## Results for films that contain silicon: electron affinity, ionisation energy and minimum direct gap

Calculations with MS2 in VASP 6.6.1 yield the electron affinity, ionisation energy and minimum direct gap of the 10 films that contain silicon in the table. The geometries come from an earlier relaxation with PBE.

```
crystal         crystal structure             film  electron affinity (eV)  ionisation energy (eV)  minimum direct gap (eV)
Mg4SiGe(11-20)               R-3m            9.0 Å                     3.2                    3.94                    0.770
Si2GeN4(010)               P2_1/m            7.5 Å                     4.8                    5.95                    1.111
TiSiC2(11-20)                P3m1            9.7 Å                     3.1                    4.27                    1.153
Si4GeSn(100)                 Imm2  6.0 Å, H-capped                     3.3                    4.87                    1.529
HfSiO4(010)                  Cmmm           13.1 Å                     5.6                    7.38                    1.808
Si3N4(0001)                P6_3/m            7.3 Å                     3.7                    5.86                    2.159
SiS2(110)                   I-42d           14.0 Å                     4.2                    7.01                    2.884
SiGeO4(010)              P2_12_12            9.4 Å                     4.1                    7.64                    3.513
Si2N2O(010)                Cmc2_1           11.1 Å                     3.3                    6.69                    3.519
SiO2(100)                  rutile            8.5 Å                     3.9                    8.95                    5.047
```

The minimum direct gap and the ionisation energy tend to increase together across the table. A counterexample is Si4GeSn(100), whose minimum direct gap of 1.529 eV is larger than the 1.111 eV of Si2GeN4(010), while its ionisation energy, 4.87 eV, is lower than the 5.95 eV found for Si2GeN4(010).